The table below lists the density, volume per atom and formation energy of 15 crystals of space group P2 that contain oxygen, which I calculated with MACE-MPA-0 in MACE 0.3.16. The mean atomic mass in the table is not a result of the calculations. It follows directly from the formula.

\begin{tabular}{lrrrr}
\hline
crystal & density (g/cm³) & mean atomic mass (u) & volume per atom (Å³) & formation energy (eV/atom) \\
\hline
Hf3SnO8 & 8.72 & 65 & 12.41 & -3.219 \\
MgHfTa2O8 & 8.05 & 58 & 11.91 & -3.215 \\
LaScTa2O8 & 7.08 & 56 & 13.17 & -3.356 \\
MgZrTa2O8 & 6.95 & 50 & 12.05 & -3.162 \\
Ta4Sb3AsO16 & 6.95 & 59 & 14.15 & -2.394 \\
YScTa2O8 & 6.85 & 52 & 12.60 & -3.386 \\
MgTiTa2O8 & 6.84 & 47 & 11.38 & -3.066 \\
La2TaNbO8 & 6.67 & 57 & 14.10 & -3.352 \\
Hf2TiSnO8 & 6.64 & 54 & 13.58 & -3.075 \\
Hf2TiGeO8 & 6.59 & 50 & 12.72 & -3.072 \\
SiSn3O8 & 6.38 & 43 & 11.11 & -1.981 \\
ZrHfTiGeO8 & 5.56 & 43 & 12.91 & -3.010 \\
Si3SnO8 & 5.13 & 28 & 8.93 & -2.409 \\
Hf3SiGe2O12 & 4.31 & 50 & 19.28 & -2.807 \\
TiSiGeO6 & 2.66 & 27 & 16.97 & -2.626 \\
\hline
\end{tabular}

If I compare two crystals from the table, the one with the higher mean atomic mass more often than not has the higher density. Not every pair fits. For La2TaNbO8 and MgZrTa2O8 the mean atomic mass is 57 u and 50 u, the density 6.67 g/cm³ and 6.95 g/cm³, so La2TaNbO8 has the lower density in spite of its higher mean atomic mass.

For La2TaNbO8 the mean atomic mass is larger than for MgZrTa2O8, yet the density is lower. I attribute this to the larger volume per atom of La2TaNbO8: 14.10 Å³, compared with 12.05 Å³. Likewise, Hf3SiGe2O12 has a higher mean atomic mass than SiSn3O8, at 50 u compared with 43 u, while its density, 4.31 g/cm³, is lower than that of SiSn3O8, which is 6.38 g/cm³. Although the atoms of Hf3SiGe2O12 are heavier, it is less dense than SiSn3O8. The reason is that they take up more room, 19.28 Å³ per atom against 11.11 Å³. Down the group, the density goes up without a break: MgTiTa2O8 6.84 g/cm³, MgZrTa2O8 6.95 g/cm³, MgHfTa2O8 8.05 g/cm³. The 4 crystals that contain silicon have a mean density of 4.62 g/cm³, the others one of 6.99 g/cm³. The density ranges from 2.66 g/cm³ for TiSiGeO6 up to 8.72 g/cm³ for Hf3SnO8.